**Films with (010) faces: ionisation energy, minimum direct gap and electron affinity**

This table gives the ionisation energy, minimum direct gap and electron affinity of 9 films with (010) faces. The values come from PBEsol+D3 calculations run in SIESTA 5.4.2. The crystal structures had been relaxed with PBEsol before these calculations.

```
crystal,crystal structure,film,ionisation energy (eV),minimum direct gap (eV),electron affinity (eV)
LiInF4(010),Pbcn,11.7 Å,9.249,3.110,6.177
MgCd3S4(010),P2_1/m,7.6 Å,5.121,0.557,4.564
Si2GeN4(010),P2_1/m,5.9 Å,6.110,1.628,4.483
Al5As4P(010),Cm,8.0 Å,5.341,1.348,4.236
Na2ZnSnO4(010),C2/m,7.9 Å,4.216,0.793,3.591
LiC(010),Immm,21.7 Å,6.129,2.663,3.570
MgZnCd2S4(010),Cm,4.0 Å,6.396,3.056,3.341
NaLiAl2Se4(010),C222_1,9.6 Å,4.415,1.203,3.273
CaPbF4(010),P2_1/m,3.8 Å,6.973,5.319,1.781
```

The minimum direct gap mostly rises with the ionisation energy. Crystals with a higher ionisation energy usually show a larger minimum direct gap. LiInF4(010) and CaPbF4(010) go against this tendency. LiInF4(010) has the higher ionisation energy of the two (9.249 eV against 6.973 eV). Yet its minimum direct gap is smaller (3.110 eV against 5.319 eV).